## Crystals of space group Immm with their computed minimum direct gaps

For 10 crystals of space group Immm, the table gives the minimum direct gaps. These are calculated values, obtained with r2SCAN in GPAW. Unlike the other columns, the mean atomic mass comes from the formula alone and needs no calculation.

| crystal | minimum direct gap (eV) | mean atomic mass (u) |
|---|---|---|
| Pb3TeSe2 | 0.632 | 151.2 |
| Pb5Se2S3 | 0.622 | 129.0 |
| SnPb4S5 | 0.303 | 110.8 |
| GaSnBr5 | 1.375 | 84.0 |
| Ag2PdO2 | 1.120 | 70.8 |
| ZrHf2O6 | 4.103 | 60.5 |
| GaSnCl5 | 2.477 | 52.2 |
| RbO | 2.382 | 50.7 |
| RbK2Cl3 | 5.709 | 45.0 |
| GaSnF5 | 4.366 | 40.5 |

There is a general tendency for a higher mean atomic mass to go with a smaller minimum direct gap. Do not expect it to hold for every pair. A case that breaks the pattern is Pb3TeSe2. Its mean atomic mass of 151.2 u is higher than the 110.8 u of SnPb4S5, and yet its minimum direct gap, at 0.632 eV, is larger than the 0.303 eV of SnPb4S5.

Likewise, ZrHf2O6 has a higher mean atomic mass than RbO (60.5 u and 50.7 u), while its minimum direct gap of 4.103 eV is larger than the 2.382 eV found for RbO. A mean minimum direct gap of 0.519 eV is found for the 3 crystals that contain lead, against 3.076 eV for the remaining ones.